Computed mean nearest-neighbour distance and ionisation energy of films that contain aluminium

Calculations with PBEsol in the unnamed plane-wave code provided the mean nearest-neighbour distance and ionisation energy of the 12 films that contain aluminium collected in the following table.

| crystal | crystal structure | film | mean nearest-neighbour distance (Å) | ionisation energy (eV) |
|---|---|---|---|---|
| AlBiO3(11-20) | R3c | 8.0 Å | 1.92 | 5.74 |
| AlAs(10-10) | wurtzite | 13.9 Å | 2.43 | 5.36 |
| AlB2AsP2(11-20) | P3m1 | 8.3 Å | 2.05 | 4.76 |
| AlGa2N3(100) | Imm2 | 6.3 Å | 1.85 | 5.83 |
| Al5GaN6(10-10) | P31m | 9.4 Å | 1.85 | 5.89 |
| Al2GaIn2As5(11-20) | R3m | 4.1 Å | 2.46 | 5.36 |
| Al2SbP(11-20) | P3m1 | 6.1 Å | 2.42 | 5.11 |
| AlGa2Sb3(110) | C222_1 | 11.6 Å | 2.67 | 4.60 |
| Al2GaIn2P5(11-20) | R3m | 8.0 Å | 2.37 | 5.48 |
| Al2Ga3As5(11-20) | R3m | 4.0 Å | 2.39 | 5.39 |
| Al3In2Sb5(11-20) | R3m | 6.7 Å | 2.69 | 4.82 |
| AlIn4As3P2(100) | I-4m2 | 8.4 Å | 2.52 | 5.09 |

The ionisation energy ranges from 4.60 eV for AlGa2Sb3(110) to 5.89 eV for Al5GaN6(10-10). Crystals with a larger mean nearest-neighbour distance generally have a lower ionisation energy, although the relation is not strict. A counterexample is provided by Al2GaIn2As5(11-20) and AlB2AsP2(11-20). With a mean nearest-neighbour distance of 2.46 Å, Al2GaIn2As5(11-20) exceeds the 2.05 Å of AlB2AsP2(11-20) in this respect, yet its ionisation energy is higher: 5.36 eV, as opposed to 4.76 eV for AlB2AsP2(11-20). The 3 crystals that contain antimony have a mean ionisation energy of 4.84 eV, while the remaining crystals have a mean of 5.43 eV.